**Table: distance to the site's neighbours, change in volume per atom and density of states near the Fermi level for point defects in crystals that contain antimony**

Here are the calculated distance to the site's neighbours, change in volume per atom and density of states near the Fermi level for 11 point defects in crystals that contain antimony, obtained with PBE in the unnamed code.

\begin{tabular}{lrrrrr}
\hline
crystal & crystal structure & defect & mean distance to neighbours (Å) & change in volume (\%) & DOS within 0.4 eV of the Fermi level (states/eV per atom) \\
\hline
In6Sb2As3P & P3m1 & 4.17\% Hg & 2.9498 & -0.220 & 0.477 \\
BaPd2BiSb & Pmm2 & 25\% Au & 2.8474 & 2.055 & 0.466 \\
NaScBi2Sb2 & Amm2 & 25\% Pb & 3.3241 & 0.241 & 0.405 \\
Ag6SnSb & Pmm2 & Zn-doped, cell of 32 atoms & 2.9428 & -1.494 & 0.280 \\
GaInSbN & R3m & Si-doped, cell of 28 atoms & 1.7596 & 0.100 & 0.232 \\
In2SbP & R3m & 12.5\% Cd & 2.7207 & -1.160 & 0.178 \\
AlGaInBSb4 & Cm & Pb-doped, cell of 32 atoms & 2.9477 & 2.291 & 0.151 \\
AlBSb2 & R3m & Ge-doped, cell of 28 atoms & 2.7804 & 3.719 & 0.132 \\
CaZn2Sb2 & P-3m1 & Cu-doped, cell of 30 atoms & 2.6921 & -1.126 & 0.122 \\
Ga2In2Sb3As & R3m & Si-doped, cell of 32 atoms & 2.6575 & -1.038 & 0.113 \\
GaB2Sb2As & P3m1 & Zn-doped, cell of 24 atoms & 2.4831 & 3.317 & 0.100 \\
\hline
\end{tabular}

The density of states near the Fermi level is highest for In6Sb2As3P with 4.17% Hg (0.477 states/eV per atom) and lowest for Zn-doped GaB2Sb2As (0.100 states/eV per atom). Crystals with a larger distance to the site's neighbours mostly have a higher density of states near the Fermi level as well, though not without exceptions. Ge-doped AlBSb2 and Si-doped GaInSbN go against this. The distance to the site's neighbours of Ge-doped AlBSb2 is larger (2.7804 Å against 1.7596 Å), but its density of states near the Fermi level is lower (0.132 states/eV per atom against 0.232 states/eV per atom). A further exception is Pb-doped AlGaInBSb4 compared with BaPd2BiSb with 25% Au. Pb-doped AlGaInBSb4 has the larger distance to the site's neighbours (2.9477 Å versus 2.8474 Å), while its density of states near the Fermi level of 0.151 states/eV per atom is lower than that of BaPd2BiSb with 25% Au, which is 0.466 states/eV per atom. Close in distance to the site's neighbours (2.9498 Å for In6Sb2As3P with 4.17% Hg, 2.9477 Å for Pb-doped AlGaInBSb4), the two differ clearly in density of states near the Fermi level: 0.477 states/eV per atom and 0.151 states/eV per atom. Of the crystals, 3 contain boron. Their mean density of states near the Fermi level is 0.128 states/eV per atom, that of the others 0.284 states/eV per atom.